# Table of formation energy, density and mean nearest-neighbour distance for crystals of space group Pm

Using VASP with r2SCAN, I obtained formation energy, density and mean nearest-neighbour distance for 11 crystals of space group Pm. These are listed in the table. I note that calculations like these cannot tell which of the crystals can be made. Some of them exist only on paper.

```
crystal	formation energy (eV/atom)	density (g/cm³)	mean nearest-neighbour distance (Å)
Ge2BiSb3Te8	0.028	6.5	2.882
Al7BSb4As4	-0.218	4.1	2.447
FeCoNi2B4	-0.251	7.4	1.943
Al2GaIn5Sb2P6	-0.334	4.5	2.503
Al2GaIn5Sb2As6	-0.352	5.2	2.580
Al6Sb2AsP3	-0.505	3.4	2.431
AlGaIn2N4	-0.550	6.0	1.964
Zr3Nb5Si8	-0.732	6.2	2.534
HfTi3Si4	-0.804	5.9	2.500
ZrHf3Si3Ge	-0.836	9.4	2.584
Cs3RbAs4O8	-1.657	4.3	2.047
```

- Of all the crystals, Ge2BiSb3Te8 has the highest formation energy, at 0.028 eV/atom, and Cs3RbAs4O8 has the lowest, at -1.657 eV/atom.
- I see no clear relation between the mean nearest-neighbour distance and the formation energy in this table.
- Among the entries, 5 crystals contain antimony. Their mean formation energy comes to -0.276 eV/atom, while the remaining crystals give -0.805 eV/atom.